Here you will find 10 point defects in crystals that contain phosphorus together with their substitution energy, change in volume per atom and distance to the site's neighbours. Every value comes from a PET-OMat-S calculation run in UPET 0.3.1.

```
crystal       crystal structure                      defect  substitution energy (eV)  change in volume (%)  mean distance to neighbours (Å)
Ga3As2P                    P3m1  Be-doped, cell of 24 atoms                      0.37                 -2.80                            2.261
BP                  zinc blende  Se-doped, cell of 54 atoms                      1.70                  0.62                            2.080
Ga4In3P7                     Cm  Pb-doped, cell of 28 atoms                      1.36                  1.19                            2.656
AlP                 zinc blende   V-doped, cell of 54 atoms                      1.71                  0.11                            2.389
Ga2In5P7                   Imm2  Pb-doped, cell of 28 atoms                      1.30                  1.37                            2.689
P3N5                       Imm2  Si-doped, cell of 32 atoms                     -0.24                  0.88                            1.706
Sr4Sn2BiSbP4               I4mm  Ca-doped, cell of 24 atoms                      0.15                 -1.23                            3.115
ZrP2                       Pnma  Nb-doped, cell of 24 atoms                      1.38                 -1.34                            2.676
LiFeP                    P4/nmm  Cl-doped, cell of 24 atoms                      1.59                 -0.07                            2.234
InTlP2S7                     C2  Ge-doped, cell of 33 atoms                      0.61                  2.01                            2.240
```

The change in volume per atom does not follow the distance to the site's neighbours in any obvious pattern within this set.

Defect energies are given for neutral defects, with atoms exchanged with the pure elements.